## Calculated transverse speed of sound, longitudinal speed of sound, maximum zone-centre phonon frequency without LO shift and elastic constant C12 of crystals that contain vanadium

We calculated the transverse speed of sound, longitudinal speed of sound, maximum zone-centre phonon frequency without LO shift and elastic constant C12 of 7 crystals that contain vanadium with PET-OMat-S+D3(BJ), using UPET 0.3.1, and the results are collected in the following table.

| crystal | structure | transverse speed of sound (km/s) | longitudinal speed of sound (km/s) | max. phonon at Γ, no LO shift (cm⁻¹) | C12 (GPa) |
|---|---|---|---|---|---|
| V2WMoO10 | P-4 | 2.68 | 3.78 | 964 | -28.9 |
| LuVS4 | I4_1/amd | 2.29 | 4.72 | 514 | 24.1 |
| Li7VO6 | R3 | 4.69 | 8.24 | 720 | 74.3 |
| Sr2VGaO6 | Fm-3m | 4.21 | 7.30 | 805 | 109.3 |
| V2Cd2O7 | Fd-3m | 3.92 | 7.09 | 802 | 119.8 |
| VInC2 | P6_3mc | 2.58 | 5.94 | 899 | 142.1 |
| TaVO4 | R-3m | 3.81 | 7.07 | 679 | 145.9 |

No clear relation between the maximum zone-centre phonon frequency without LO shift and the longitudinal speed of sound is apparent in these data. The maximum zone-centre phonon frequency without LO shift is highest for V2WMoO10 (964 cm⁻¹) and lowest for LuVS4 (514 cm⁻¹).